We calculate the minimum direct gaps of 8 crystals that contain yttrium with PBE, running ABINIT 10.8.3, and collect the results in this table. Unlike the other columns, the mean atomic mass follows from the formula rather than from the calculations.

```
crystal           minimum direct gap (eV)  mean atomic mass (u)
YH3 (ReO3 type)                     2.818                    23
YGaH2O4 (Pm)                        3.295                    28
YAl3N4 (P3m1)                       2.640                    28
YAl4GaN6 (P3m1)                     2.682                    29
Y2ScBN4 (Cm)                        1.712                    36
Y4Sc2GaInN8 (Pm)                    0.833                    46
YClO (P4/nmm)                       5.122                    47
NaYSe2 (R-3m)                       2.781                    67
```

The minimum direct gap ranges from 0.833 eV for Y4Sc2GaInN8 to 5.122 eV for YClO. The minimum direct gap varies without any clear dependence on the mean atomic mass. For the 4 crystals that contain nitrogen, the minimum direct gap averages 1.967 eV, compared with 3.504 eV for the rest.